# Calculated change in volume per atom, distance to the site's neighbours and density of states near the Fermi level of point defects in crystals that contain titanium

The following table gives 19 point defects in crystals that contain titanium together with their change in volume per atom, distance to the site's neighbours and density of states near the Fermi level, as obtained from PBE calculations run in the unnamed plane-wave code.

```
crystal       crystal structure                                                               defect  change in volume (%)  mean distance to neighbours (Å)  DOS within 0.4 eV of the Fermi level (states/eV per atom)
TiV3O8                     Cmmm                                           Cl-doped, cell of 24 atoms                 8.214                           2.4145                                                       0.42
TiAlO3                      R-3                                           Sn-doped, cell of 40 atoms                 1.607                           2.0919                                                       0.21
TiTa2NbC4                   R3m                                           Zr-doped, cell of 32 atoms                 1.582                           2.2730                                                       0.33
TiRuO4                     Cmmm                                           Ta-doped, cell of 24 atoms                 1.562                           1.9994                                                       0.51
TiAl2                      Cmmm                                           Sc-doped, cell of 36 atoms                 1.090                           2.8799                                                       0.50
Zr2Ti3N5                   R-3m                                                                20% O                 1.087                           2.2448                                                       0.47
Ti3Ta3Cu2Ru4              P-3m1                                                             16.7% Sc                 1.020                           2.9222                                                       0.59
TiSi                       Cmmm                                                             6.25% Ge                 0.845                           2.7952                                                       0.63
Ti6NbN7                    R-3m                                                              4.76% C                 0.316                           2.1358                                                       0.43
Hf5TiN6                   P-3m1                                           Zr-doped, cell of 48 atoms                 0.122                           2.2841                                                       0.33
TiTaAlC                   P-3m1                                           Zn-doped, cell of 32 atoms                 0.108                           2.9803                                                       0.35
HfTiSi2Ge2                 F222                                                             12.5% Sc                 0.098                           2.8043                                                       0.36
TiNb5C3N3                    Cm                                                              11.1% O                 0.062                           2.3641                                                       0.43
TiSi2                      Fddd  As-doped, +2.4% biaxial strain in the (001) plane, cell of 36 atoms                 0.050                           2.7516                                                       0.35
TiAu4                      I4/m                                           Mn-doped, cell of 30 atoms                -0.084                           2.8976                                                       0.44
Ti5C2N3                    C2/m                                            O-doped, cell of 30 atoms                -0.111                           2.2111                                                       0.36
TiTaO4                   I4_1md                                           Co-doped, cell of 36 atoms                -0.427                           2.1168                                                       0.41
Ti3TaSi3Ge                 Pmm2                                            V-doped, cell of 32 atoms                -0.647                           2.7988                                                       0.60
HfTiSi2                  P2_1/m                                           Nb-doped, cell of 32 atoms                -0.754                           2.6846                                                       0.38
```

The distance to the site's neighbours ranges from 1.9994 Å for Ta-doped TiRuO4 up to 2.9803 Å for Zn-doped TiTaAlC. If you compare the distance to the site's neighbours with the density of states near the Fermi level crystal by crystal, no clear trend appears. If we separate out the 4 crystals that contain oxygen, their distance to the site's neighbours averages 2.1557 Å, against 2.6018 Å for the others.